# Table of ionisation energy and minimum direct gap for films that contain selenium

This table holds 8 films that contain selenium. Each row gives the ionisation energy and minimum direct gap, calculated with PBE in the unnamed code.

| crystal | crystal structure | film | ionisation energy (eV) | minimum direct gap (eV) |
|---|---|---|---|---|
| ZnSe(110) | zinc blende | 6.1 Å | 5.7 | 1.9 |
| Zn4Te2SeS(010) | Cm | 8.3 Å | 5.5 | 1.9 |
| ZnBe3TeSe2S(010) | Cm | 15.2 Å | 5.7 | 1.7 |
| Cd2Hg3Te3Se2(010) | Cm | 6.9 Å | 5.2 | 1.0 |
| Cd2Hg2Te3Se(11-20) | R3m | 6.9 Å | 5.2 | 1.0 |
| Pb2SeS(110) | P4mm | 15.3 Å | 4.5 | 0.8 |
| GeSn2Te2Se(11-20) | P3m1 | 8.7 Å | 4.7 | 0.8 |
| Pb5Se3S2(110) | C2/m | 4.1 Å | 4.6 | 0.8 |

Group the crystals. Those that contain zinc (3 of them) average 5.6 eV in ionisation energy. The remaining ones average 4.8 eV. As a rule, a larger minimum direct gap comes with a higher ionisation energy. The rule is a tendency, not a law. ZnBe3TeSe2S(010) has a minimum direct gap of 1.7 eV and an ionisation energy of 5.7 eV. Zn4Te2SeS(010) has a larger minimum direct gap, 1.9 eV. Its ionisation energy, 5.5 eV, is nonetheless lower. This pair goes against the trend.